We ran PBEsol+D3 calculations in GPAW for 11 crystals with the cubic perovskite structure. The table gives the resulting lattice parameter a, density and band gap for each of them.

<table>
<tr><th>crystal</th><th>a (Å)</th><th>density (g/cm³)</th><th>band gap (eV)</th></tr>
<tr><td>CsSrCl3</td><td>5.57</td><td>3.138</td><td>5.044</td></tr>
<tr><td>CsZnCl3</td><td>4.94</td><td>4.199</td><td>1.427</td></tr>
<tr><td>CsCdCl3</td><td>5.18</td><td>4.204</td><td>1.674</td></tr>
<tr><td>CsPbCl3</td><td>5.58</td><td>4.262</td><td>1.674</td></tr>
<tr><td>CsPbI3</td><td>6.20</td><td>5.029</td><td>1.039</td></tr>
<tr><td>CsPbF3</td><td>4.78</td><td>6.052</td><td>2.433</td></tr>
<tr><td>LaAlO3</td><td>3.76</td><td>6.658</td><td>3.442</td></tr>
<tr><td>LaInO3</td><td>4.10</td><td>7.247</td><td>1.876</td></tr>
<tr><td>BaSnO3</td><td>4.11</td><td>7.266</td><td>0.956</td></tr>
<tr><td>LaGaO3</td><td>3.88</td><td>7.281</td><td>3.302</td></tr>
<tr><td>PbGeO3</td><td>3.83</td><td>9.673</td><td>0.000</td></tr>
</table>

Sorting the table by density shows that the lattice parameter a mostly goes the other way, so a higher density tends to go with a smaller lattice parameter a. An exception to this trend shows up with CsPbI3 and CsZnCl3. Although CsPbI3 has the higher density of the two (5.029 g/cm³ against 4.199 g/cm³), its lattice parameter a is larger, at 6.20 Å against 4.94 Å. The largest lattice parameter a belongs to CsPbI3 and the smallest lattice parameter a to LaAlO3, with 6.20 Å and 3.76 Å respectively.